For 11 point defects in crystals that contain boron, we calculated the defect formation energy and maximum shift of a host atom with PBE, using GPAW. The results are collected in the table.

| crystal | crystal structure | defect | defect formation energy (eV) | max. shift of a host atom (Å) |
|---|---|---|---|---|
| MnB2 | P6/mmm | B interstitial, cell of 25 atoms | 4.086 | 0.414 |
| B2TeS2 | – | S vacancy, sheet, cell of 34 atoms | 3.719 | 0.178 |
| Al2BAs3 | P3m1 | Al vacancy (site 2 of 2), cell of 23 atoms | 2.969 | 0.286 |
| LaAl2Ru2B | P4/mmm | B vacancy, cell of 23 atoms | 1.760 | 0.110 |
| B4SbP3 | P-43m | B vacancy, cell of 31 atoms | 1.609 | 0.531 |
| AlB2P3 | P3m1 | Al vacancy, cell of 23 atoms | 1.580 | 0.373 |
| LaB4C2 | Amm2 | La vacancy, cell of 27 atoms | 1.226 | 0.089 |
| B2SeC | R3m | B-on-C antisite, cell of 28 atoms | 1.112 | 0.096 |
| ScNbB2 | Pmc2_1 | Sc-on-Nb antisite, cell of 32 atoms | 0.505 | 0.047 |
| ScTaB4 | Pmmm | Sc-on-Ta antisite, −1.5% biaxial strain in the (001) plane, cell of 24 atoms | -0.086 | 0.006 |
| CaPbB4C4 | I422 | Ca-on-Pb antisite, cell of 40 atoms | -3.710 | 0.117 |

As a tendency, a crystal with a larger maximum shift of a host atom also has a higher defect formation energy. One exception is the B vacancy in B4SbP3, whose maximum shift of a host atom of 0.531 Å is larger than the 0.178 Å of the S vacancy in B2TeS2, whilst its defect formation energy, 1.609 eV, is lower than 3.719 eV. The maximum shift of a host atom ranges from 0.006 Å for the Sc-on-Ta antisite in ScTaB4 to 0.531 Å for the B vacancy in B4SbP3.

All defects here carry no charge. Their energies refer to atoms exchanged with the pure elements.